This table contains the density of states near the Fermi level and maximum atomic spin moment of 10 point defects in crystals that contain manganese. All values were obtained from calculations with LDA in CP2K 2026.2. The calculations were performed on crystal structures that had first been relaxed with PBEsol.

| crystal | crystal structure | defect | DOS within 0.4 eV of the Fermi level (states/eV per atom) | max. spin moment of an atom (μB) |
|---|---|---|---|---|
| MnO2 | rutile | O vacancy, cell of 23 atoms | 0.3 | 3.244 |
| Mn3Te2Se | P-3m1 | Mn vacancy (next to 3 Se and 3 Te), cell of 23 atoms | 0.6 | 4.447 |
| MnTe | NiAs type | C interstitial, cell of 33 atoms | 0.8 | 4.029 |
| MnB2 | P6/mmm | H interstitial, cell of 25 atoms | 0.3 | 2.400 |
| Mn2CoNiSb2 | R3m | Pb-doped, cell of 24 atoms | 0.5 | 3.716 |
| Mn2Co2N | Cmmm | C-doped, cell of 25 atoms | 0.8 | 2.539 |
| MnCuSb | I-4m2 | Pb-doped, cell of 24 atoms | 0.3 | 4.218 |
| MnAlGe | P4/nmm | 12.5% Sn | 0.6 | 2.202 |
| Na2Mn2AsP | P4mm | Sb-doped, cell of 24 atoms | 0.6 | 2.094 |
| MnNiSb | half-Heusler | 25% Ge | 0.3 | 3.853 |

No clear connection between the maximum atomic spin moment and the density of states near the Fermi level can be discerned in these data.